## Shear modulus and bulk modulus of crystals of two elements

The table lists the shear modulus and bulk modulus of 9 crystals of two elements. We calculate all values with WC in SIESTA 5.4.2.

```
crystal,shear modulus (GPa),bulk modulus (GPa)
CuI (zinc blende),12.74,53.0
GeO2 (P3_121),19.99,41.6
MgTe (NiAs type),23.95,49.7
SiSn (zinc blende),37.16,59.0
Pd3Pt (Cu3Au type),58.88,227.3
PdPt3 (Cu3Au type),64.02,264.1
MnZn3 (Cu3Au type),72.39,129.9
RuO2 (rutile),92.61,287.4
HfO2 (rutile),104.33,232.4
```

At 287.4 GPa, the bulk modulus of RuO2 is the highest bulk modulus in the table. The lowest bulk modulus belongs to GeO2, with 41.6 GPa. The bulk modulus and the shear modulus mostly rise together: a higher bulk modulus usually comes with a higher shear modulus. Compared with GeO2, CuI goes against the trend. It has a higher bulk modulus, 53.0 GPa instead of 41.6 GPa, and still its shear modulus of 12.74 GPa is lower than the 19.99 GPa of GeO2.